### Transverse speed of sound, elastic constant C12, Young's modulus and elastic constant C13 of crystals that contain iridium, calculated

This memo covers 9 crystals that contain iridium. For each, transverse speed of sound, elastic constant C12, Young's modulus and elastic constant C13 were calculated with SevenNet-l3i5, using SevenNet 0.13.0.

| crystal | transverse speed of sound (km/s) | C12 (GPa) | Young's modulus (GPa) | C13 (GPa) |
|---|---|---|---|---|
| NiIrGe (P4/nmm) | 1.6 | 244.5 | 102.19 | 201 |
| Co12PdIr3 (P-6m2) | 2.5 | 194.6 | 200.23 | 119 |
| CoCuRhIr (P3m1) | 2.0 | 192.2 | 151.06 | 127 |
| CoNiCuIr (P3m1) | 2.2 | 192.0 | 161.47 | 137 |
| Ni4Ir5 (I4/mmm) | 2.5 | 130.6 | 273.98 | 206 |
| Ir3Sn2S2 (R-3m) | 1.8 | 101.7 | 94.92 | 71 |
| AlIrO4 (I4_1md) | 3.7 | 75.6 | 275.18 | 169 |
| BaSrIrO4 (I4mm) | 2.6 | 65.0 | 130.35 | 67 |
| Lu4Zn2CuIr (R-3m) | 1.5 | 63.9 | 68.57 | 67 |

The transverse speed of sound of AlIrO4 is the highest in the set (3.7 km/s). The transverse speed of sound of Lu4Zn2CuIr is the lowest (1.5 km/s). In most cases, a higher Young's modulus goes with a higher transverse speed of sound. The trend fails for CoNiCuIr and BaSrIrO4. Of the two, CoNiCuIr has the higher Young's modulus, at 161.47 GPa against 130.35 GPa. Yet its transverse speed of sound of 2.2 km/s is lower than the 2.6 km/s of BaSrIrO4. Some of these crystals exist only on paper. Calculations like these do not show which ones can be made.